Calculated outward shift of the neighbours, defect formation energy and maximum shift of a host atom for point defects in crystals that contain antimony

With PBEsol in VASP, the outward shift of the neighbours, defect formation energy and maximum shift of a host atom were calculated for 17 point defects in crystals that contain antimony. The results are listed in the table.

```
crystal	crystal structure	defect	mean outward shift of neighbours (Å)	defect formation energy (eV)	max. shift of a host atom (Å)
Ba2BiSbCl2O4	Amm2	Ba vacancy (site 1 of 2), cell of 29 atoms	0.136	8.137	0.89
FeSbO3	R3c	Sb vacancy, cell of 29 atoms	0.314	2.863	0.59
InAlSb2	P-4m2	Al-on-Sb antisite, cell of 32 atoms	-0.120	2.075	0.26
BiSbO4	Cmmm	O vacancy (3-fold site), cell of 23 atoms	-0.167	1.896	0.17
SrCd2SbP	P3m1	Sb-on-Cd antisite (4-fold site), cell of 30 atoms	0.164	1.774	0.17
Ga2InSb3	Cm	Sb vacancy (site 3 of 6), cell of 23 atoms	-0.334	1.744	0.81
Ga3In2Sb2P3	R3m	Sb-on-Ga antisite (next to 4 P), cell of 30 atoms	0.197	1.481	0.32
AlB2Sb2As	P3m1	Sb-on-As antisite, cell of 24 atoms	0.111	1.373	0.15
In4Sb3P	P-4m2	Sb-on-In antisite (next to 2 P and 2 Sb), cell of 32 atoms	0.098	1.351	0.15
In4Sb2AsP	R3m	In-on-Sb antisite (site 1 of 2), cell of 32 atoms	-0.032	0.962	0.09
AlInSbN	P3m1	Al-on-Sb antisite, cell of 36 atoms	-0.105	0.787	0.22
Ga8SbAs6P	Pmm2	Sb-on-As antisite (site 2 of 3), cell of 32 atoms	0.127	0.675	0.13
AlInSbP	Pmm2	In-on-Al antisite, cell of 32 atoms	0.138	0.364	0.15
In3Bi2Sb	P3m1	Bi-on-Sb antisite, cell of 24 atoms	0.051	0.242	0.06
AlGa2InSb4	Cm	Al-on-Ga antisite (site 1 of 2), cell of 32 atoms	0.015	0.021	0.02
GaIn4SbAs4	R3m	Ga-on-In antisite (site 1 of 4), cell of 30 atoms	-0.133	-0.103	0.15
BiSb3Te6	Cm	Bi-on-Sb antisite (site 3 of 3), cell of 30 atoms	0.051	-0.223	0.07
```

When the crystals are compared, a higher defect formation energy is usually matched by a larger maximum shift of a host atom. One exception is the In-on-Sb antisite in In4Sb2AsP compared with the Ga-on-In antisite in GaIn4SbAs4: the In-on-Sb antisite in In4Sb2AsP has the higher defect formation energy of the two (0.962 eV against -0.103 eV), yet its maximum shift of a host atom is smaller (0.09 Å against 0.15 Å).

The Al-on-Sb antisite in InAlSb2 and the Sb vacancy in Ga2InSb3 form a further exception. Defect formation energy: 2.075 eV for the Al-on-Sb antisite in InAlSb2, 1.744 eV for the Sb vacancy in Ga2InSb3. So the higher defect formation energy belongs to the Al-on-Sb antisite in InAlSb2. Maximum shift of a host atom: 0.26 Å for the Al-on-Sb antisite in InAlSb2, 0.81 Å for the Sb vacancy in Ga2InSb3. Against the tendency, the maximum shift of a host atom of the Al-on-Sb antisite in InAlSb2 is smaller. Nearly equal defect formation energy does not mean equal maximum shift of a host atom here. The Sb-on-Cd antisite in SrCd2SbP has 1.774 eV and 0.17 Å. The Sb vacancy in Ga2InSb3 has 1.744 eV and 0.81 Å. The defects carry no charge. Energies are stated for exchange of atoms with the pure elements.